Each row is one of 13 crystals that contain gallium. The elastic constant C11 and Young's modulus come from calculations with PET-OMAD-S. The program was UPET.

```
crystal     structure  C11 (GPa)  Young's modulus (GPa)
YGa5N6          P-3m1      388.9                    280
ScAl3Ga2N6       P3m1      318.1                    214
Sc2AlGa2N5      I-4m2      293.6                    174
Ga3In5N8          P-4      199.3                    166
GaBP2             R3m      189.7                    163
Al3Ga2AsP4        R3m      142.0                    106
Al3Ga2BAs6       P3m1      124.3                     99
Ga2InP3          P3m1      125.8                     94
GaAl3As4        P-4m2      123.2                     93
Al7Ga          P4/mmm      121.0                     79
Ga2TeS         P4/mmm      101.4                     70
GaSb         wurtzite       85.1                     67
LiGaInPt        F-43m      108.3                     52
```

Of all the crystals here, YGa5N6 has the highest elastic constant C11: 388.9 GPa. At the other end sits GaSb, with 85.1 GPa. On the whole, a crystal with a higher Young's modulus also has a higher elastic constant C11. This is a tendency, not a law. Al3Ga2BAs6 is an exception. Its Young's modulus is higher than that of Ga2InP3 (99 GPa against 94 GPa). Yet its elastic constant C11 is lower: 124.3 GPa against 125.8 GPa.